Results for crystals of three elements: formation energy and maximum zone-centre phonon frequency without LO shift

The table lists the formation energy and maximum zone-centre phonon frequency without LO shift of 12 crystals of three elements. All values were calculated with MACE-MPA-0 in MACE.

| crystal | structure | formation energy (eV/atom) | max. phonon at Γ, no LO shift (cm⁻¹) |
|---|---|---|---|
| ZrPtGe | half-Heusler | -1.004 | 204.85 |
| SnSiO4 | P2_1 | -2.205 | 1034.54 |
| Ta4CN3 | P-3m1 | -0.905 | 526.43 |
| Hf5As5O2 | C2/m | -1.407 | 408.85 |
| Al4CoRh | P4/mmm | -0.560 | 362.03 |
| ZrNbRu2 | P4/mmm | -0.398 | 231.60 |
| Al3NiCu | P3m1 | -0.422 | 363.19 |
| Ta3NbSe10 | Cm | -0.432 | 258.64 |
| ZnCoTe2 | R-3m | -0.075 | 191.64 |
| HfGeO4 | Amm2 | -2.628 | 904.86 |
| CuAu2Pt3 | C2/m | -0.042 | 185.85 |
| InSnO4 | I-4m2 | -1.363 | 554.60 |

CuAu2Pt3 has the highest formation energy in the table, at -0.042 eV/atom. HfGeO4 has the lowest, at -2.628 eV/atom. Where the maximum zone-centre phonon frequency without LO shift is higher, the formation energy is mostly lower. Al3NiCu and ZrPtGe break the tendency. With 363.19 cm⁻¹, the maximum zone-centre phonon frequency without LO shift of Al3NiCu is higher than the 204.85 cm⁻¹ of ZrPtGe. Its formation energy, -0.422 eV/atom, is higher than the -1.004 eV/atom of ZrPtGe. 4 crystals in the table contain oxygen. Their mean formation energy is -1.901 eV/atom. The others average -0.480 eV/atom.